VASP calculations with PBEsol give the effective electron mass, mean nearest-neighbour distance, formation energy and band gap listed here for 9 crystals that contain calcium. PBEsol tends to give band gaps smaller than those measured. Whether each of these crystals can be made is beyond what these calculations show. Some are known only on paper.

```
crystal      structure  electron mass (mₑ)  mean nearest-neighbour distance (Å)  formation energy (eV/atom)  band gap (eV)
BaCaMg4Bi4        P2/m                0.04                                3.011                     -0.6008            0.4
Ca4SbAsSe         P3m1                0.79                                2.920                     -1.1949            1.1
SrCa2Te3         P-3m1                0.33                                3.183                     -1.6752            1.4
BaCa2Sn3O9      P4/mmm                0.20                                2.186                     -2.2408            1.3
CaMgCr4O8        F-43m                1.01                                1.997                     -2.2715            0.8
SrCaZrSnO6      P4/mmm                0.37                                2.197                     -2.7769            2.1
Ca3LaTa3O12        R3m                0.74                                2.029                     -3.1254            3.1
Ca2ZrTiO6          R3m                1.05                                2.030                     -3.2401            2.8
SrCaHf2O6        I-42m                0.83                                2.152                     -3.4824            4.2
```

Crystals with a larger mean nearest-neighbour distance mostly have a smaller effective electron mass. An exception: Ca4SbAsSe has a larger mean nearest-neighbour distance than BaCa2Sn3O9 (2.920 Å against 2.186 Å), while its effective electron mass is larger (0.79 mₑ against 0.20 mₑ). The tendency also fails for SrCaHf2O6 and Ca3LaTa3O12. With 2.152 Å against 2.029 Å, SrCaHf2O6 has the larger mean nearest-neighbour distance, while its effective electron mass is larger: 0.83 mₑ against 0.74 mₑ. Averaged over the 6 crystals that contain oxygen, the effective electron mass is 0.70 mₑ. The remaining crystals average 0.39 mₑ.